### Crystals of space group P6_3/mmc that contain nitrogen: mean nearest-neighbour distance and band gap

Using SIESTA 5.4.2 with AM05, mean nearest-neighbour distance and band gap were computed for 9 crystals of space group P6_3/mmc that contain nitrogen, and these values make up the table below. The mean atomic mass is not a calculated result: it follows directly from the formula.

| crystal | mean atomic mass (u) | mean nearest-neighbour distance (Å) | band gap (eV) |
|---|---|---|---|
| LaN | 76.46 | 2.48 | 0.3 |
| AlN | 20.49 | 1.91 | 3.6 |
| TiMoN2 | 42.96 | 2.13 | 0.0 |
| AlMoN2 | 37.74 | 2.09 | 0.0 |
| ScN | 29.48 | 2.14 | 0.3 |
| YN | 51.46 | 2.31 | 0.6 |
| MoN2 | 41.32 | 1.62 | 1.2 |
| VMoN2 | 43.73 | 2.08 | 0.0 |
| Ba3LiN | 86.59 | 2.95 | 0.0 |

Of all entries, Ba3LiN shows the largest mean nearest-neighbour distance (2.95 Å), while MoN2 shows the smallest (1.62 Å). If the rows are compared pairwise, the one with the larger mean nearest-neighbour distance usually also has the higher mean atomic mass. Compare ScN with VMoN2. With 2.14 Å against 2.08 Å, ScN has the larger mean nearest-neighbour distance, and still its mean atomic mass is lower: 29.48 u against 43.73 u. Consider the series ScN 2.14 Å, YN 2.31 Å, LaN 2.48 Å. One element is replaced by the next heavier member of its group each time, and each step raises the mean nearest-neighbour distance.